Table of volume per atom and elastic constant C12 for crystals of four elements

For 11 crystals of four elements, the volume per atom and elastic constant C12 were calculated with LDA, using VASP. The results are given in the table below.

| crystal | structure | volume per atom (Å³) | C12 (GPa) |
|---|---|---|---|
| Cs4WTeO6 | P3 | 24.975 | 23.4 |
| La2YAlO6 | R-3 | 12.553 | 134.6 |
| Mg2ZnCdO4 | P3m1 | 12.473 | 109.9 |
| MgHf2ZnO6 | R3 | 11.061 | 169.6 |
| Y4AsPS3 | P-6m2 | 23.534 | 69.2 |
| BaSrTi2O6 | Fm-3m | 11.947 | 115.7 |
| ZrHfGe2O8 | I-4m2 | 11.378 | 88.4 |
| CsBa2PCl2 | P-6m2 | 34.131 | 25.0 |
| CsBa2PI2 | P-6m2 | 40.489 | 20.4 |
| CsBa2PBr2 | P-6m2 | 36.655 | 23.0 |
| MgCdPI | P3m1 | 29.313 | 41.1 |

- As a general tendency, the elastic constant C12 is lower where the volume per atom is larger.
- An exception is found in La2YAlO6 and ZrHfGe2O8: although the volume per atom of La2YAlO6 is larger (12.553 Å³ against 11.378 Å³), its elastic constant C12 is higher than that of ZrHfGe2O8 (134.6 GPa against 88.4 GPa).
- The elastic constant C12 ranges from 20.4 GPa for CsBa2PI2 to 169.6 GPa for MgHf2ZnO6.